For 16 crystals that contain tantalum I ran rev-vdW-DF2 calculations in VASP. The table shows the resulting volume per atom and density. The mean atomic mass isn't a calculated result. It follows directly from the formula.

```
crystal      structure  volume per atom (Å³)  mean atomic mass (u)  density (g/cm³)
TiTaC2            Pmmn                10.635                  63.2              9.9
TiTaNbC3          P3m1                10.876                  59.6              9.1
Ta2Si3Sn2C3        R3m                15.321                  72.0              7.8
HfTa3Si4            Pm                15.667                 104.2             11.0
LaTaPb2O6         Pmm2                17.346                  83.0              7.9
TaMo3S8           Imm2                18.138                  60.4              5.5
TaWS4            P-6m2                18.645                  82.2              7.3
TaNbMo2Se8        Pmm2                21.253                  91.5              7.1
TaNbW2Se8         Pmm2                21.294                 106.1              8.3
TaNbW2Se8        P-6m2                21.307                 106.1              8.3
HfTaSe2S2         P2/m                21.788                  96.9              7.4
Ta3NbSe8           R3m                21.978                 105.6              8.0
TaW3Te2Se6       P-6m2                22.010                 121.8              9.2
TaPtTe2S2         P2/m                23.120                 115.9              8.3
TaWTe3Se          P3m1                25.000                 137.8              9.2
TaFeTe4           P2/m                25.697                 124.5              8.0
```

I see a tendency for a higher mean atomic mass to come with a larger volume per atom, with a few entries that don't follow it. I'd point to HfTa3Si4 and TaWS4 as one exception. The mean atomic mass is 104.2 u for HfTa3Si4 and 82.2 u for TaWS4, while the volume per atom is 15.667 Å³ for HfTa3Si4 and 18.645 Å³ for TaWS4, so the volume per atom of HfTa3Si4 is smaller despite its higher mean atomic mass. The volume per atom ranges from 10.635 Å³ for TiTaC2 up to 25.697 Å³ for TaFeTe4. The 3 crystals that contain carbon have a mean volume per atom of 12.277 Å³, the others one of 21.019 Å³. I find almost equal mean atomic mass values for TiTaNbC3 and TaMo3S8, 59.6 u and 60.4 u, but a clear gap in the volume per atom, 10.876 Å³ against 18.138 Å³.